Using GPAW 26.7.0 at the PBEsol level, we have calculated the band gap, surface energy and ionisation energy of 9 films with (110) faces, and the table below sets them side by side.

```json
[
  {"crystal": "K4NiPtH4(110)", "crystal structure": "P4/mmm", "film": "5.7 Å", "band gap (eV)": 0.390, "surface energy (J/m²)": 0.227, "ionisation energy (eV)": 2.2},
  {"crystal": "GeSnSeS(110)", "crystal structure": "Pmc2_1", "film": "5.8 Å", "band gap (eV)": 1.228, "surface energy (J/m²)": 0.218, "ionisation energy (eV)": 4.8},
  {"crystal": "NaHS(110)", "crystal structure": "P2_1/m", "film": "8.7 Å", "band gap (eV)": 3.136, "surface energy (J/m²)": 0.154, "ionisation energy (eV)": 5.0},
  {"crystal": "CsBr(110)", "crystal structure": "CsCl type", "film": "15.0 Å", "band gap (eV)": 3.968, "surface energy (J/m²)": 0.152, "ionisation energy (eV)": 5.2},
  {"crystal": "MgSiP2(110)", "crystal structure": "I-42d", "film": "12.2 Å", "band gap (eV)": 1.127, "surface energy (J/m²)": 0.879, "ionisation energy (eV)": 5.5},
  {"crystal": "CsRbCl2(110)", "crystal structure": "P4/mmm", "film": "13.5 Å", "band gap (eV)": 4.610, "surface energy (J/m²)": 0.095, "ionisation energy (eV)": 5.8},
  {"crystal": "CsLi2Cl3(110)", "crystal structure": "Cmcm", "film": "7.3 Å", "band gap (eV)": 5.393, "surface energy (J/m²)": 0.091, "ionisation energy (eV)": 6.9},
  {"crystal": "LuPO4(110)", "crystal structure": "I4_1/amd", "film": "9.6 Å", "band gap (eV)": 4.723, "surface energy (J/m²)": 0.989, "ionisation energy (eV)": 7.6},
  {"crystal": "Cs2SiF6(110)", "crystal structure": "Fm-3m", "film": "6.3 Å", "band gap (eV)": 6.503, "surface energy (J/m²)": 0.149, "ionisation energy (eV)": 7.9}
]
```

In most cases, a crystal with a higher ionisation energy also has a larger band gap, though this should be read as a tendency rather than a strict rule. The tendency does not hold for MgSiP2(110) and NaHS(110). With a higher ionisation energy (5.5 eV against 5.0 eV), MgSiP2(110) still has a smaller band gap (1.127 eV against 3.136 eV). If we separate out the 4 crystals that contain caesium, their mean band gap comes to 5.119 eV, compared with 2.121 eV for the others.